We worked through 8 copper-doped crystals in VASP, computing the maximum atomic spin moment and gap between filled and empty levels of each with HSE06, and the results went into the table below. Before any of this, the crystal structures had been relaxed with PBEsol.

| crystal | crystal structure | defect | max. spin moment of an atom (μB) | gap between filled and empty levels (eV) |
|---|---|---|---|---|
| Ca2AsCl | P3m1 | Cu-doped, +1.5% biaxial strain in the (0001) plane, cell of 36 atoms | 0.186 | 0.542 |
| ZrHfO4 | P-4m2 | Cu-doped, cell of 24 atoms | 0.325 | 1.113 |
| Mg3Se2S | Imm2 | Cu-doped, cell of 30 atoms | 0.460 | 1.301 |
| MgZnO2 | P3m1 | Cu-doped, cell of 36 atoms | 0.789 | 2.772 |
| Cs2Mg2I3Br3 | P-6m2 | Cu-doped, cell of 30 atoms | 0.454 | 1.523 |
| HfO2 | P4_2/nmc | Cu-doped, cell of 24 atoms | 0.982 | 1.605 |
| ZnHgTeSe | R3m | Cu-doped, cell of 28 atoms | 0.169 | 0.000 |
| BaNiO3 | P6_3mc | Cu-doped, cell of 30 atoms | 0.419 | 1.081 |

There was a rough trend: a larger maximum atomic spin moment tended to come with a larger gap between filled and empty levels. Cu-doped Mg3Se2S and Cu-doped Cs2Mg2I3Br3 were among the cases that broke the trend. With 0.460 μB, Cu-doped Mg3Se2S had a maximum atomic spin moment that was larger than the 0.454 μB of Cu-doped Cs2Mg2I3Br3, and still its gap between filled and empty levels of 1.301 eV was smaller than the 1.523 eV of Cu-doped Cs2Mg2I3Br3.

Cu-doped HfO2 stood out with the largest maximum atomic spin moment of the set, 0.982 μB, and Cu-doped ZnHgTeSe with the smallest maximum atomic spin moment, 0.169 μB. Averaged over the 4 crystals that contain oxygen, the maximum atomic spin moment came to 0.629 μB, and over the rest to 0.317 μB.